The following 6 films with (0001) faces were calculated with LDA in GPAW, and the table reports their density of states near the Fermi level, mean nearest-neighbour distance, work function and surface energy.

```
crystal       crystal structure    film  DOS within 0.2 eV of the Fermi level (states/eV per atom)  mean nearest-neighbour distance (Å)  work function (eV)  surface energy (J/m²)
BaPb3(0001)                R-3m  14.2 Å                                                       0.44                               3.3248               3.444                  0.506
Hf(0001)                 P6/mmm  10.1 Å                                                       0.83                               2.8209               3.472                  1.952
In3Ni2(0001)              P-3m1   5.2 Å                                                       0.57                               2.6174               4.560                  1.265
TaSi2(0001)              P6_222   8.7 Å                                                       0.72                               2.5587               4.407                  2.677
Cu3Sn(0001)            P6_3/mmc   4.2 Å                                                       0.47                               2.5441               4.778                  1.256
Mn3Ga(0001)            P6_3/mmc   8.1 Å                                                       1.24                               2.3505               5.079                  2.035
```

- A larger work function usually goes with a smaller mean nearest-neighbour distance in this table.
- A case that does not fit is the comparison of In3Ni2(0001) (work function 4.560 eV, mean nearest-neighbour distance 2.6174 Å) with TaSi2(0001) (work function 4.407 eV, mean nearest-neighbour distance 2.5587 Å), where the larger work function is accompanied by a larger mean nearest-neighbour distance.
- Among the crystals listed, Mn3Ga(0001) has the largest work function, at 5.079 eV, while BaPb3(0001) has the smallest, at 3.444 eV.